Below are 14 point defects in crystals that contain indium. For each one the distance to the site's neighbours, substitution energy and change in volume per atom were calculated with SevenNet-l3i5+D3(BJ), using SevenNet 0.13.0.

| crystal | crystal structure | defect | mean distance to neighbours (Å) | substitution energy (eV) | change in volume (%) |
|---|---|---|---|---|---|
| Ga2InN3 | P6_3mc | Sn-doped, cell of 36 atoms | 2.115 | 1.42 | 1.9 |
| ScIn3N4 | P3m1 | C-doped, cell of 32 atoms | 2.149 | 3.47 | 0.5 |
| Sc3AlInN5 | R3m | Co-doped, cell of 40 atoms | 2.154 | 3.83 | -0.4 |
| Al2Ga3InN6 | P3m1 | Cd-doped, cell of 48 atoms | 2.171 | 3.14 | 1.5 |
| YGa2InN4 | I-4 | Pb-doped, cell of 32 atoms | 2.270 | 4.68 | 0.2 |
| Sc2Ga2InN5 | R3m | Cd-doped, cell of 40 atoms | 2.312 | 1.84 | 1.4 |
| Ga4InN5 | I-4 | Se-doped, cell of 30 atoms | 2.359 | 1.42 | 4.8 |
| Ga3InAs4 | R3m | Si-doped, cell of 48 atoms | 2.416 | 1.15 | 0.0 |
| Ga4In3As2P5 | Cm | Si-doped, cell of 28 atoms | 2.457 | 1.08 | -0.3 |
| Ga2In2Se3S | P3m1 | Zn-doped, cell of 32 atoms | 2.523 | 0.44 | 0.2 |
| Ga3InSe2S2 | P3m1 | Sb-doped, cell of 32 atoms | 2.592 | 1.55 | 0.6 |
| GaIn3S4 | P3m1 | Sn-doped, cell of 32 atoms | 2.632 | 0.16 | 0.0 |
| GaInSe2 | P6_3mc | Sn-doped, −1.5% biaxial strain in the (0001) plane, cell of 32 atoms | 2.708 | 0.38 | 1.2 |
| InSe | R3m | Sn-doped, cell of 28 atoms | 2.713 | 0.27 | -0.4 |

The substitution energy ranges from 0.16 eV for Sn-doped GaIn3S4 to 4.68 eV for Pb-doped YGa2InN4. The distance to the site's neighbours and the substitution energy mostly move in opposite ways. A crystal with a larger distance to the site's neighbours usually has a lower substitution energy. Compare Pb-doped YGa2InN4 and Sn-doped Ga2InN3. The distance to the site's neighbours is larger for Pb-doped YGa2InN4, 2.270 Å against 2.115 Å. Still, the substitution energy of Pb-doped YGa2InN4 is higher, 4.68 eV against 1.42 eV. Now group the crystals. Those that contain nitrogen number 7. Their substitution energy averages 2.83 eV, against 0.72 eV for the others.

Each defect is neutral. Its energy assumes that atoms are exchanged with the pure elements.